Calculated maximum gap near the Fermi level and change in volume per atom of point defects in crystals that contain zinc

The following table brings together 12 point defects in crystals that contain zinc, with maximum gap near the Fermi level and change in volume per atom for each, as calculated with PBE in the program Quantum ESPRESSO.

| crystal | crystal structure | defect | max. gap near the Fermi level (eV) | change in volume (%) |
|---|---|---|---|---|
| MgZn3O4 | Pm-3m | Sb-doped, cell of 32 atoms | 0.434 | 5.76 |
| Mg5ZnO6 | P31m | 6.67% Ga | 2.638 | 1.07 |
| Zn3CdS4 | P-43m | Al-doped, cell of 32 atoms | 1.627 | 1.59 |
| MgZn2CdO4 | R3m | 6.25% N, +0.75% biaxial strain in the (0001) plane | 0.289 | −0.11 |
| Mg3Zn2CdO6 | P3m1 | Al-doped, cell of 36 atoms | 0.696 | −0.51 |
| MgZn5O6 | P3m1 | Al-doped, cell of 36 atoms | 0.802 | −0.18 |
| ZnTe | I-4m2 | 25% Li, +1.5% biaxial strain in the (001) plane | 1.582 | 0.34 |
| Zn2Al3GaO8 | R-3m | Cu-doped, cell of 28 atoms | 2.306 | −0.12 |
| ZnCO3 | R-3c | Na-doped, cell of 40 atoms | 3.798 | 2.58 |
| LaZnPO | P4/nmm | Bi-doped, −2.4% biaxial strain in the (001) plane, cell of 32 atoms | 0.355 | 2.45 |
| MgZn2O3 | Cm | In-doped, cell of 36 atoms | 1.283 | 2.44 |
| MgZnO2 | P3m1 | 16.7% N, +2.4% biaxial strain in the (0001) plane | 1.166 | −0.39 |

Comparing the change in volume per atom with the maximum gap near the Fermi level reveals no obvious pattern among these crystals. Al-doped Mg3Zn2CdO6 has the smallest change in volume per atom in the table (−0.51 %), and Sb-doped MgZn3O4 the largest (5.76 %).